### The minimum direct gap and ionisation energy of films that contain gallium from calculation

The following table gives 8 films that contain gallium together with their minimum direct gap and ionisation energy, as obtained from PBEsol calculations run in VASP.

```
crystal           crystal structure                     film  minimum direct gap (eV)  ionisation energy (eV)
Ga2AsN(11-20)                  P3m1                    5.4 Å                      1.0                   5.167
Ga4TeSe5(010)                     –  12 Å, Te at the surface                      1.3                   5.156
Ga2Te3(11-20)                  R-3m                    4.1 Å                      1.1                   5.391
GaIn3As2P2(010)                  Cm                    8.3 Å                      1.2                   5.107
ScGaN2(11-20)                  R-3m                    9.3 Å                      1.2                   4.061
GaAs(110)               zinc blende                   14.1 Å                      0.9                   4.905
Al3GaB2N6(10-10)                  –    9 Å, B at the surface                      3.2                   6.253
Zn2GaPN4(100)                   I-4                   11.1 Å                      0.8                   6.224
```

At one end of the range is Al3GaB2N6(10-10), whose minimum direct gap is largest in the table at 3.2 eV, and at the other end is Zn2GaPN4(100), whose minimum direct gap is smallest, at 0.8 eV. If you compare the minimum direct gap with the ionisation energy crystal by crystal, no clear trend appears. The ionisation energy of Al3GaB2N6(10-10), 6.253 eV, is close to the 6.224 eV of Zn2GaPN4(100), but the two crystals are clearly apart in minimum direct gap, with 3.2 eV and 0.8 eV.